## Table of minimum optical phonon frequency and maximum zone-centre phonon frequency without LO shift for crystals of the Cu3Au type

The table holds calculated minimum optical phonon frequency and maximum zone-centre phonon frequency without LO shift. It covers 6 crystals of the Cu3Au type. The calculations used PW91 in SIESTA. Mean atomic mass comes from the chemical formula alone, not from the calculations.

| crystal | min. optical phonon at Γ (cm⁻¹) | mean atomic mass (u) | max. phonon at Γ, no LO shift (cm⁻¹) |
|---|---|---|---|
| Cu3Pt | 122.10 | 96.4 | 228 |
| FeCo3 | 186.56 | 58.2 | 304 |
| Cu3Pd | 152.04 | 74.3 | 240 |
| FePd3 | 134.44 | 93.8 | 222 |
| NiCu3 | 187.58 | 62.3 | 285 |
| Ag3Au | 102.36 | 130.1 | 173 |

- In most cases a higher minimum optical phonon frequency goes with a lower mean atomic mass. This is a tendency, not a law.
- Not every pair fits. For NiCu3 the minimum optical phonon frequency is 187.58 cm⁻¹ and the mean atomic mass is 62.3 u. For FeCo3 they are 186.56 cm⁻¹ and 58.2 u. The mean atomic mass of NiCu3 is higher, although its minimum optical phonon frequency is higher.
- The minimum optical phonon frequency is highest for NiCu3, 187.58 cm⁻¹, and lowest for Ag3Au, 102.36 cm⁻¹.